# Crystals of space group Fm-3m, net spin moment per atom, Young's modulus and bulk modulus

The table below holds the net spin moment per atom, Young's modulus and bulk modulus for 12 crystals of space group Fm-3m. All values are computed with PBEsol in GPAW 26.7.0.

| crystal | net moment per atom (μB) | Young's modulus (GPa) | bulk modulus (GPa) |
|---|---|---|---|
| Ba2NiWO6 | 0.20 | 191.7 | 147.5 |
| Cs2CrF6 | 0.22 | 7.0 | 18.2 |
| Cs2RuCl6 | 0.22 | 16.6 | 12.7 |
| HfTiBr6 | 0.25 | 53.1 | 37.4 |
| La2MnGa6 | 0.26 | 120.4 | 83.4 |
| Sr2YFeO6 | 0.30 | 168.1 | 153.2 |
| Sr2LuFeO6 | 0.30 | 195.9 | 158.8 |
| Cs2MnHgF6 | 0.30 | 15.6 | 20.1 |
| Rb2MnF6 | 0.33 | 24.7 | 19.2 |
| HfVF6 | 0.38 | 94.7 | 88.4 |
| MnNi6Sn | 0.58 | 228.0 | 194.8 |
| GaFe3 | 1.48 | 178.4 | 201.1 |

Most crystals with a higher bulk modulus also come out with a higher Young's modulus. GaFe3 has a higher bulk modulus than Sr2LuFeO6 (201.1 GPa against 158.8 GPa), yet its Young's modulus is lower (178.4 GPa against 195.9 GPa).